For 14 crystals that contain hafnium, the table gives the maximum zone-centre phonon frequency without LO shift, density, mean nearest-neighbour distance and formation energy. These are calculated values, obtained with PET-OMat-S in UPET 0.3.1.

```
crystal     structure  max. phonon at Γ, no LO shift (cm⁻¹)  density (g/cm³)  mean nearest-neighbour distance (Å)  formation energy (eV/atom)
Zr2Hf2NbN5       R-3m                                 531.2            9.941                                2.248                       -1.66
Zr3HfCN3         Amm2                                 602.8            8.575                                2.285                       -1.63
Hf2TiMoN4      I4/mmm                                 594.8           10.660                                2.176                       -1.40
HfCoIrSi2        Cmme                                 527.9           11.099                                2.406                       -0.80
ZrHfMo4N6        C2/m                                 644.0            9.332                                2.141                       -0.75
HfCoRuSi2        Cmme                                 498.6            9.040                                2.402                       -0.72
Hf3W5N8          Pmm2                                 642.9           15.210                                2.179                       -0.71
HfTa2SiC2        P3m1                                 628.9           12.030                                2.298                       -0.61
Hf4Co3Ni        Im-3m                                 161.2           12.521                                2.734                       -0.40
Hf2TiNiSi8         Pm                                 430.8            6.208                                2.459                       -0.38
HfCu        CsCl type                                 140.2           11.887                                2.800                       -0.10
HfNb5            P2/m                                 173.0            9.418                                2.839                        0.03
Hf3SnC2         P-3m1                                1107.8           10.234                                2.068                        0.12
ErHfC4           Pmmm                                 942.8           10.561                                1.899                        0.28
```

On the whole, a larger mean nearest-neighbour distance goes with a lower maximum zone-centre phonon frequency without LO shift, but not in every case. The trend does not hold for HfTa2SiC2 and Zr2Hf2NbN5. With 2.298 Å against 2.248 Å, HfTa2SiC2 has the larger mean nearest-neighbour distance, and still its maximum zone-centre phonon frequency without LO shift, at 628.9 cm⁻¹, is higher than that of Zr2Hf2NbN5, at 531.2 cm⁻¹. In this table, Hf3SnC2 has the highest maximum zone-centre phonon frequency without LO shift, at 1107.8 cm⁻¹, and HfCu the lowest, at 140.2 cm⁻¹. The mean maximum zone-centre phonon frequency without LO shift is 820.6 cm⁻¹ for the 4 crystals that contain carbon and 434.5 cm⁻¹ for all others.